Calculated Young's modulus and density for crystals that contain scandium

This table lists Young's modulus and density for 11 crystals that contain scandium, all calculated with rev-vdW-DF2 in CP2K.

```
crystal        structure  Young's modulus (GPa)  density (g/cm³)
ScN            rock salt                 383.50              4.3
Sc2AlN3            P-3m1                 368.97              4.2
YSc2N3              Immm                 340.50              4.9
ScNiSb      half-Heusler                 164.28              6.6
ScPt           CsCl type                 121.79             11.3
ScAuSn      half-Heusler                 117.69              8.7
Sc2ZnPd          Heusler                 104.67              6.0
ScAl           CsCl type                 101.39              3.1
Sc3GaGe            Pm-3m                  88.62              3.7
ScCd           CsCl type                  84.70              6.0
ScGe2SbTe5           R3m                  38.83              5.6
```

The range of Young's modulus runs from 38.83 GPa for ScGe2SbTe5 up to 383.50 GPa for ScN. If you try to line up density against Young's modulus here, no pattern really shows up. Averaged over the 3 crystals that contain nitrogen, Young's modulus comes to 364.32 GPa. For all the others it's 102.75 GPa.